Longitudinal speed of sound and Poisson's ratio of crystals that contain carbon

We used MACE 0.3.16 with MACE-MPA-0 to calculate the longitudinal speed of sound and Poisson's ratio of 13 crystals that contain carbon. The table shows what came out.

| crystal | structure | longitudinal speed of sound (km/s) | Poisson's ratio |
|---|---|---|---|
| SiGePbC | P3m1 | 3.7 | 0.3601 |
| GeSn2C | P-4m2 | 4.3 | 0.3457 |
| Si4Ge3Sn2Pb2C5 | Pm | 4.4 | 0.3379 |
| HfTa3C2 | P6_3/mmc | 4.8 | 0.3919 |
| HfSiC2 | P6_3mc | 5.2 | 0.4191 |
| Hf5B4C | R-3m | 5.3 | 0.2797 |
| TaNbCN | P-6 | 6.0 | 0.3696 |
| AlGaMo4C2 | P-6m2 | 6.2 | 0.2902 |
| NbSiC2 | P6_3mc | 6.4 | 0.3229 |
| HfTiCN | P3m1 | 6.6 | 0.2601 |
| Fe8CN | Fm-3m | 7.0 | 0.3124 |
| Hf2V2WC5 | R-3m | 7.1 | 0.2646 |
| TiV2C2 | R-3m | 9.0 | 0.2902 |

Most of the time, the crystals whose longitudinal speed of sound is higher are the ones whose Poisson's ratio is lower. This does not hold for HfSiC2 and SiGePbC, though: the longitudinal speed of sound of HfSiC2 is higher (5.2 km/s compared with 3.7 km/s), yet its Poisson's ratio is higher than that of SiGePbC (0.4191 compared with 0.3601). Likewise, for TaNbCN and Si4Ge3Sn2Pb2C5 the longitudinal speed of sound is higher for TaNbCN (6.0 km/s against 4.4 km/s), but the Poisson's ratio does not go along with it: 0.3696 for TaNbCN is higher than 0.3379 for Si4Ge3Sn2Pb2C5. On average, the Poisson's ratio is 0.3600 for the 4 crystals that contain silicon and 0.3116 for the rest. The highest Poisson's ratio we found belongs to HfSiC2, at 0.4191. The lowest belongs to HfTiCN, at 0.2601.